This table holds the interlayer binding energy and electron affinity of 6 sheets that contain selenium. All values were computed in VASP at the LDA level.

| crystal | form | binding energy of the two layers (J/m²) | electron affinity (eV) |
|---|---|---|---|
| MoSe2 | turned 180°, Se over a hollow | 0.1626 | 4.164 |
| GaSe | turned 180°, Se over Se | 0.0660 | 4.011 |
| WSe2 | turned 180°, Se over a hollow | 0.1509 | 3.882 |
| Sb2TeSe2 | turned 180°, Se over Te | 0.2768 | 4.849 |
| ZrSeS | turned 180°, Se over Zr | 0.1798 | 5.444 |
| PtSe2 | parallel, Se over Se | 0.0945 | 4.735 |

Sorting by electron affinity roughly sorts by interlayer binding energy as well, in the same direction. One case against the tendency: GaSe has an electron affinity of 4.011 eV and WSe2 one of 3.882 eV, but the interlayer binding energy of GaSe (0.0660 J/m²) is lower than that of WSe2 (0.1509 J/m²). The interlayer binding energy ranges from 0.0660 J/m² for GaSe up to 0.2768 J/m² for Sb2TeSe2.